Formation energy and volume per atom for a set of crystals of space group Pm

Listed here are 13 crystals of space group Pm together with their formation energy and volume per atom. The calculations used PBEsol as implemented in VASP 6.6.1.

| crystal | formation energy (eV/atom) | volume per atom (Å³) |
|---|---|---|
| K4Na4AsPCl2 | −0.8008 | 28.8 |
| Ge2BiSb3Se8 | −0.0792 | 26.3 |
| Si3Ge5 | 0.0244 | 21.6 |
| AlGa3As2N2 | −0.3745 | 16.2 |
| NbWMo2 | −0.0854 | 15.9 |
| Hf2TiNiSi4 | −0.6174 | 15.3 |
| Ta2W2Si7Ge | −0.4308 | 14.1 |
| IrRu3Si4 | −0.6648 | 13.4 |
| Co2Pd2Si3Ge | −0.5825 | 13.2 |
| MgZnCu2O4 | −1.2358 | 11.5 |
| MgSc2Al2CdO8 | −2.9237 | 11.3 |
| HfTi2WO8 | −2.9114 | 11.1 |
| Al3Ga2B3N8 | −0.9970 | 8.8 |

As a rule, the entries with a larger volume per atom are also those with a higher formation energy. Compare K4Na4AsPCl2 with NbWMo2. K4Na4AsPCl2 has the larger volume per atom, 28.8 Å³ against 15.9 Å³, and still its formation energy of −0.8008 eV/atom is lower than the −0.0854 eV/atom of NbWMo2.